**A comparison of lattice parameter a, density and density of states near the Fermi level in crystals of space group P4/mmm**

Listed below are the lattice parameter a, density and density of states near the Fermi level of 9 crystals of space group P4/mmm, as obtained from calculations at the vdW-DF3-opt2 level with Quantum ESPRESSO 7.5. The mean atomic mass is determined by the formula of each crystal and is therefore independent of the calculations.

| crystal | a (Å) | mean atomic mass (u) | density (g/cm³) | DOS within 0.2 eV of the Fermi level (states/eV per atom) |
|---|---|---|---|---|
| InCuPd2 | 4.05 | 97.8 | 10.644 | 0.22 |
| AgAu2Sn | 3.63 | 155.1 | 13.387 | 0.27 |
| Ti2Pb2O5 | 3.89 | 65.6 | 7.867 | 0.34 |
| Ca2Ti2O5 | 3.88 | 28.4 | 3.913 | 0.36 |
| Sr2Ti2O5 | 3.93 | 39.0 | 4.987 | 0.41 |
| AgPd2Sn | 3.38 | 109.9 | 10.737 | 0.45 |
| Ti3Ru2W | 3.07 | 88.3 | 9.913 | 0.60 |
| Ti3Al2W | 3.22 | 63.6 | 6.615 | 0.67 |
| TiAlPt2 | 2.86 | 116.3 | 13.004 | 0.73 |

Sorting the crystals by mean atomic mass yields exactly the same order as sorting them by density, without a single exception. Averaged over the 3 crystals that contain oxygen, the density is 5.589 g/cm³. The remaining crystals average 10.717 g/cm³. AgAu2Sn shows the highest density in the set, 13.387 g/cm³, while the lowest density, 3.913 g/cm³, is found for Ca2Ti2O5.